## Crystals that contain oxygen: minimum direct gap, minimum optical phonon frequency, volume per atom and electronic permittivity

For 15 crystals that contain oxygen, the minimum direct gap, minimum optical phonon frequency, volume per atom and electronic permittivity were calculated with r2SCAN using the unnamed code, and the results are collected in the table below.

| crystal | structure | minimum direct gap (eV) | min. optical phonon at Γ (cm⁻¹) | volume per atom (Å³) | electronic relative permittivity |
|---|---|---|---|---|---|
| CaGeO3 | R-3 | 5.096 | 191.5 | 11.6 | 3.54 |
| SiO2 | P3_121 | 6.887 | 129.4 | 12.6 | 2.38 |
| HfO2 | I4_1/amd | 5.273 | 115.9 | 14.0 | 3.87 |
| SrBiAsO6 | P312 | 2.339 | 110.6 | 14.2 | 3.82 |
| CdSnO3 | R-3 | 1.900 | 108.7 | 13.0 | 4.33 |
| LaAsO4 | I4_1/amd | 4.878 | 89.2 | 15.0 | 3.38 |
| Si2GeSnO8 | P1 | 3.920 | 76.7 | 15.2 | 2.59 |
| ScAuO2 | P6_3/mmc | 2.354 | 45.7 | 13.8 | 6.61 |
| CsPH2O4 | P2_1 | 6.059 | 44.8 | 14.7 | 2.31 |
| KTaO3 | Cmmm | 3.328 | 41.0 | 13.4 | 4.39 |
| MoPb2O5 | C2/m | 3.334 | 35.0 | 17.5 | 4.39 |
| Sr2ZnWO6 | I4/m | 3.651 | 14.6 | 12.5 | 4.39 |
| Ca3Ta2O8 | R-3m | 4.795 | −85.5 | 14.5 | 3.40 |
| Sr2ScNbO6 | Fm-3m | 3.273 | −151.2 | 13.3 | 4.49 |
| Ta2MoO8 | Cmm2 | 1.917 | −331.9 | 13.8 | 5.43 |

The highest electronic permittivity in the table belongs to ScAuO2 (6.61). The lowest electronic permittivity belongs to CsPH2O4 (2.31). Crystals with a higher electronic permittivity tend, on the whole, to have a smaller minimum direct gap. HfO2 and Si2GeSnO8 illustrate an exception: the electronic permittivity of HfO2 (3.87) is higher than that of Si2GeSnO8 (2.59), but the minimum direct gap of HfO2 (5.273 eV) is larger than that of Si2GeSnO8 (3.920 eV). The minimum direct gaps of HfO2 and SrBiAsO6, at 5.273 eV and 2.339 eV, are well apart, even though their electronic permittivities are nearly equal at 3.87 and 3.82. Negative frequencies in the table denote imaginary modes. Where one appears, the structure is not stable in the form given.